### Mean nearest-neighbour distance, density of states near the Fermi level and formation energy of crystals of two elements

Below are the mean nearest-neighbour distance, density of states near the Fermi level and formation energy of 12 crystals of two elements. None of these values is measured: each was calculated with WC, using GPAW.

```json
[
  {"crystal": "CrFe3 (P-6m2)", "mean nearest-neighbour distance (Å)": 2.4085, "DOS within 0.2 eV of the Fermi level (states/eV per atom)": 1.344, "formation energy (eV/atom)": 0.058},
  {"crystal": "TiMo (Cmmm)", "mean nearest-neighbour distance (Å)": 2.6452, "DOS within 0.2 eV of the Fermi level (states/eV per atom)": 1.165, "formation energy (eV/atom)": -0.092},
  {"crystal": "OsMo3 (Pm-3n)", "mean nearest-neighbour distance (Å)": 2.5476, "DOS within 0.2 eV of the Fermi level (states/eV per atom)": 1.032, "formation energy (eV/atom)": 0.008},
  {"crystal": "OsRe3 (Pm-3n)", "mean nearest-neighbour distance (Å)": 2.5206, "DOS within 0.2 eV of the Fermi level (states/eV per atom)": 0.801, "formation energy (eV/atom)": 0.223},
  {"crystal": "Nb4W5 (P-3m1)", "mean nearest-neighbour distance (Å)": 2.7356, "DOS within 0.2 eV of the Fermi level (states/eV per atom)": 0.523, "formation energy (eV/atom)": -0.070},
  {"crystal": "Cu3Pt (Cu3Au type)", "mean nearest-neighbour distance (Å)": 2.6053, "DOS within 0.2 eV of the Fermi level (states/eV per atom)": 0.458, "formation energy (eV/atom)": -0.126},
  {"crystal": "CaCu5 (P6/mmm)", "mean nearest-neighbour distance (Å)": 2.5504, "DOS within 0.2 eV of the Fermi level (states/eV per atom)": 0.421, "formation energy (eV/atom)": -0.119},
  {"crystal": "TaC (zinc blende)", "mean nearest-neighbour distance (Å)": 2.0776, "DOS within 0.2 eV of the Fermi level (states/eV per atom)": 0.364, "formation energy (eV/atom)": -0.077},
  {"crystal": "Al5Mo (R32)", "mean nearest-neighbour distance (Å)": 2.7146, "DOS within 0.2 eV of the Fermi level (states/eV per atom)": 0.263, "formation energy (eV/atom)": -0.236},
  {"crystal": "TaSe4 (P4/mcc)", "mean nearest-neighbour distance (Å)": 2.5701, "DOS within 0.2 eV of the Fermi level (states/eV per atom)": 0.254, "formation energy (eV/atom)": -0.544},
  {"crystal": "TiB2 (P6/mmm)", "mean nearest-neighbour distance (Å)": 1.9500, "DOS within 0.2 eV of the Fermi level (states/eV per atom)": 0.137, "formation energy (eV/atom)": -1.103},
  {"crystal": "LaB6 (Pm-3m)", "mean nearest-neighbour distance (Å)": 1.8478, "DOS within 0.2 eV of the Fermi level (states/eV per atom)": 0.130, "formation energy (eV/atom)": -0.563}
]
```

The density of states near the Fermi level and the formation energy broadly move together. A crystal with a higher density of states near the Fermi level will usually have a higher formation energy, though not always. TiMo and OsRe3 go against this tendency. The density of states near the Fermi level is higher for TiMo (1.165 states/eV per atom) than for OsRe3 (0.801 states/eV per atom), whereas the formation energy of TiMo, -0.092 eV/atom, is lower than that of OsRe3, 0.223 eV/atom. The same is true of Cu3Pt and TaC. With a density of states near the Fermi level of 0.458 states/eV per atom, Cu3Pt sits above TaC at 0.364 states/eV per atom, yet the formation energy of Cu3Pt (-0.126 eV/atom) is lower than that of TaC (-0.077 eV/atom).